### Table of mean nearest-neighbour distance, density and band gap for crystals of space group Pm-3m

The table below lists mean nearest-neighbour distance, density and band gap for 13 crystals of space group Pm-3m. All values were calculated at the PBE+D4 level with CP2K 2026.2.

\begin{tabular}{lrrr}
\hline
crystal & mean nearest-neighbour distance (Å) & density (g/cm³) & band gap (eV) \\
\hline
Sb & 3.09 & 6.874 & 0.00 \\
Ba3BiN & 3.02 & 6.054 & 0.00 \\
S & 2.55 & 3.225 & 0.00 \\
As & 2.70 & 6.299 & 0.00 \\
Bi & 3.23 & 10.268 & 0.00 \\
Lu4Bi3P & 3.01 & 10.294 & 0.00 \\
Ca3SbN & 2.62 & 3.734 & 0.34 \\
KAg3Cl4 & 2.86 & 4.489 & 1.12 \\
Cs3RbH4 & 3.12 & 3.327 & 1.80 \\
K3AgCl4 & 3.06 & 2.662 & 1.94 \\
Mg3ZnO4 & 2.14 & 4.295 & 2.03 \\
CsRb3H4 & 3.04 & 2.913 & 2.48 \\
NaLi3Cl4 & 2.64 & 2.094 & 5.82 \\
\hline
\end{tabular}

In general, the density is lower where the band gap is larger. The relation is a tendency, not a rule. KAg3Cl4 and S do not follow this tendency. KAg3Cl4 has the larger band gap (1.12 eV against 0.00 eV), but its density (4.489 g/cm³) is higher than that of S (3.225 g/cm³). For the 3 crystals in the table that contain bismuth, the density averages 8.872 g/cm³. The remaining crystals average 3.991 g/cm³.